The table below gives the maximum atomic spin moment and density of states near the Fermi level of 11 point defects in crystals that contain iron. All values were calculated with PBE in CP2K.

```
crystal     crystal structure                                             defect  max. spin moment of an atom (μB)  DOS within 0.4 eV of the Fermi level (states/eV per atom)
LiFeAs                 P4/nmm                         Sn-doped, cell of 24 atoms                               2.0                                                        0.6
Ba2NbFeO6              P4/mmm                                            16.7% F                               3.7                                                        0.2
FeNiB2                 Pmc2_1                                              25% S                               1.8                                                        0.6
FeNi4Ir2Ge               Pmmm    25% Cu, −0.5% biaxial strain in the (100) plane                               3.0                                                        0.8
ZrFe2PbO6                  R3  Pb-on-Fe antisite (site 2 of 2), cell of 30 atoms                               4.1                                                        0.3
HfFe2             cubic Laves                                             25% Zr                               2.0                                                        0.7
Fe3Sn                P6_3/mmc                                             25% Zn                               2.5                                                        0.7
Fe3N                   P6_322                   C interstitial, cell of 25 atoms                               2.2                                                        0.8
ZrNbFe4                 F-43m                Nb-on-Fe antisite, cell of 24 atoms                               1.9                                                        1.1
Fe2SiO4                spinel                         Ge-doped, cell of 28 atoms                               3.7                                                        0.4
LaFeSi                 P4/nmm                       Si vacancy, cell of 23 atoms                               0.0                                                        1.1
```

No crystal in the table exceeds the maximum atomic spin moment of the Pb-on-Fe antisite in ZrFe2PbO6, which is 4.1 μB, and none falls below that of the Si vacancy in LaFeSi, which is 0.0 μB. On the whole, a higher density of states near the Fermi level goes together with a smaller maximum atomic spin moment in this table. The tendency does not hold for FeNi4Ir2Ge with 25% Cu and FeNiB2 with 25% S. With 0.8 states/eV per atom against 0.6 states/eV per atom, FeNi4Ir2Ge with 25% Cu has the higher density of states near the Fermi level, but with 3.0 μB against 1.8 μB, its maximum atomic spin moment is larger.